### Computed mean nearest-neighbour distance, elastic constant C12, elastic constant C33 and minimum optical phonon frequency for a set of crystals of space group P4/mmm

For 10 crystals of space group P4/mmm, the mean nearest-neighbour distance, elastic constant C12, elastic constant C33 and minimum optical phonon frequency were determined by calculation. The method was SevenNet-l3i5 and the code was SevenNet 0.13.0.

\begin{tabular}{lrrrr}
\hline
crystal & mean nearest-neighbour distance (Å) & C12 (GPa) & C33 (GPa) & min. optical phonon at Γ (cm⁻¹) \\
\hline
Ti2TaAl3 & 2.8420 & 105.3 & 154.9 & 72.9 \\
Mg3Ag2P2Te & 2.8038 & 47.2 & 86.8 & -103.6 \\
YInP2 & 2.7965 & 65.6 & 131.0 & 20.3 \\
NiAuSn4 & 2.7838 & 63.8 & 69.1 & 24.1 \\
TaCo2Ru & 2.6512 & 251.8 & 245.8 & 66.5 \\
Co7Cu & 2.4747 & 136.1 & 198.0 & 115.4 \\
CoPtSi4 & 2.3443 & 111.7 & 198.5 & 114.0 \\
TiGe2SnO6 & 2.1152 & 165.3 & 298.9 & -292.3 \\
TiVCN & 2.0900 & 221.7 & 664.4 & 146.4 \\
La2TiNiO6 & 2.0853 & 113.6 & 189.1 & -102.6 \\
\hline
\end{tabular}

In broad terms, the elastic constant C12 tends to be higher where the elastic constant C33 is higher. Mg3Ag2P2Te and NiAuSn4 run counter to this tendency. The elastic constant C33 of Mg3Ag2P2Te (86.8 GPa) exceeds that of NiAuSn4 (69.1 GPa), whereas the elastic constant C12 of Mg3Ag2P2Te (47.2 GPa) is lower than that of NiAuSn4 (63.8 GPa). The elastic constant C33 is highest for TiVCN, at 664.4 GPa, and lowest for NiAuSn4, at 69.1 GPa. The 4 crystals that contain titanium have a mean elastic constant C33 of 326.8 GPa, compared with 154.9 GPa for the remainder. Phonon frequencies reported as negative correspond to imaginary modes, and such modes signify that the structure is unstable in this configuration.